Listed below are 9 crystals that contain phosphorus and their estimated Vickers hardness, mean nearest-neighbour distance and longitudinal speed of sound, each computed in the unnamed code with r2SCAN.

```
crystal	structure	estimated Vickers hardness (GPa)	mean nearest-neighbour distance (Å)	longitudinal speed of sound (km/s)
In4AsP3	P-43m	4.97	2.573	4.71
InP	wurtzite	5.11	2.556	4.91
GaInAsP	Pm	5.96	2.442	4.95
AlGa2In3P6	P31m	6.31	2.414	5.60
AlGaSbP	Pmm2	6.31	2.469	5.42
AlGaIn2P4	Pm	6.37	2.412	5.73
Al3AsP2	Imm2	7.46	2.384	7.31
Ga3As2P	P3m1	7.68	2.405	5.42
Ga2AsP	P-4m2	7.94	2.393	5.62
```

An inverse relation between mean nearest-neighbour distance and estimated Vickers hardness is observed: a larger mean nearest-neighbour distance mostly goes with a lower estimated Vickers hardness. This does not hold for AlGaSbP compared with GaInAsP. With a larger mean nearest-neighbour distance, 2.469 Å versus 2.442 Å, AlGaSbP nonetheless has a higher estimated Vickers hardness, 6.31 GPa versus 5.96 GPa.

AlGaIn2P4 and Ga3As2P have nearly the same mean nearest-neighbour distance (2.412 Å and 2.405 Å) but clearly different estimated Vickers hardnesses (6.37 GPa and 7.68 GPa). Of the crystals listed, In4AsP3 has the largest mean nearest-neighbour distance, 2.573 Å, and Al3AsP2 has the smallest mean nearest-neighbour distance, 2.384 Å. The calculations do not establish that every crystal listed can be made. Some of them are purely hypothetical.